# Calculated minimum direct gap, mean nearest-neighbour distance and ionisation energy for films that contain selenium

I ran PBEsol calculations in the unnamed plane-wave code for 16 films that contain selenium, and the table collects the resulting minimum direct gap, mean nearest-neighbour distance and ionisation energy.

```
crystal           crystal structure                     film  minimum direct gap (eV)  mean nearest-neighbour distance (Å)  ionisation energy (eV)
Ti2SeO3(001)                      –   9 Å, Se at the surface                    1.872                               1.9133                    6.66
Sr2SeO3(100)                      –  10 Å, Se at the surface                    1.378                               1.9537                    5.04
ZnHgSeS(11-20)                  R3m                   12.2 Å                    0.925                               2.3705                    5.64
Zn3Hg3Se4S2(100)                  –   11 Å, S at the surface                    0.903                               2.3958                    5.68
Zn4BeTe2Se3(100)               Imm2                    6.1 Å                    1.680                               2.3967                    5.28
GaInAg2Se4(100)                 I-4                    9.0 Å                    0.787                               2.4372                    5.66
ZnCdSe2(11-20)                  R3m                    8.3 Å                    1.583                               2.4514                    5.73
Cd4Se3S(010)                     Cm                    4.3 Å                    2.206                               2.5049                    5.95
ThSeO(100)                   P4/nmm                    4.0 Å                    2.963                               2.5106                    6.04
CdSe(10-10)                wurtzite                    7.4 Å                    1.321                               2.5660                    5.69
Cd2SeS(110)                       –    8 Å, S at the surface                    0.370                               2.5738                    5.26
SnPbSe2(110)                      –   9 Å, Sn at the surface                    0.923                               2.8143                    4.95
SnPb4Se5(010)                  R-3m                    8.6 Å                    0.836                               2.8265                    4.54
PbSe(110)                         –   9 Å, Pb at the surface                    1.070                               2.8544                    4.76
Pb5Te3Se2(11-20)               R-3m                    8.9 Å                    0.902                               2.9474                    4.74
Pb2TeSe(001)                   C2/m                   14.5 Å                    0.503                               2.9804                    4.13
```

Looking at the minimum direct gap, the range runs from 0.370 eV for Cd2SeS(110) up to 2.963 eV for ThSeO(100). The ionisation energy and the minimum direct gap broadly move together here. A higher ionisation energy usually means a larger minimum direct gap, though not in every case. GaInAg2Se4(100) goes against this. Its ionisation energy is higher than that of PbSe(110) (5.66 eV against 4.76 eV), yet its minimum direct gap is smaller (0.787 eV against 1.070 eV). A similar case is Zn3Hg3Se4S2(100) against Sr2SeO3(100). The ionisation energy of Zn3Hg3Se4S2(100) is higher (5.68 eV versus 5.04 eV), but its minimum direct gap of 0.903 eV is smaller than the 1.378 eV of Sr2SeO3(100). Averaged over the 3 entries that contain oxygen, the minimum direct gap is 2.071 eV, compared with 1.078 eV for the remaining ones.